## Calculated mean nearest-neighbour distance, density and band gap of crystals with the half-Heusler structure

The table below lists the mean nearest-neighbour distance, density and band gap of 13 crystals with the half-Heusler structure, calculated with PBEsol in Quantum ESPRESSO. The mean atomic mass is derived from the formula alone and is included for reference.

```
crystal,mean nearest-neighbour distance (Å),density (g/cm³),mean atomic mass (u),band gap (eV)
NaLiO,2.24,2.2,15.31,3.00
TaGaPt,2.60,13.8,148.58,1.00
TaIrSn,2.67,14.0,163.96,0.94
TaIrGe,2.58,14.0,148.60,0.90
TaIrSi,2.55,13.0,133.75,0.74
NbFeAs,2.44,8.3,74.56,0.54
ScPdSb,2.72,7.3,91.05,0.29
HfNiPb,2.66,12.8,148.13,0.24
HfPtSn,2.78,12.3,164.09,0.00
PdPtSi,2.45,12.1,109.86,0.00
NiRuSi,2.36,7.7,62.62,0.00
MnPtAs,2.57,10.4,108.31,0.00
MnCoSb,2.48,8.3,78.54,0.00
```

The mean atomic mass and the mean nearest-neighbour distance broadly move together: crystals with a higher mean atomic mass mostly show a larger mean nearest-neighbour distance. The tendency does not hold for TaIrGe and ScPdSb. The mean atomic mass is 148.60 u for TaIrGe and 91.05 u for ScPdSb, while the mean nearest-neighbour distance is 2.58 Å and 2.72 Å respectively, so the mean nearest-neighbour distance of TaIrGe is smaller.

The mean nearest-neighbour distance ranges from 2.24 Å for NaLiO to 2.78 Å for HfPtSn. A steady rise in the mean nearest-neighbour distance is seen when a single element is taken down its group: TaIrSi 2.55 Å, TaIrGe 2.58 Å, TaIrSn 2.67 Å.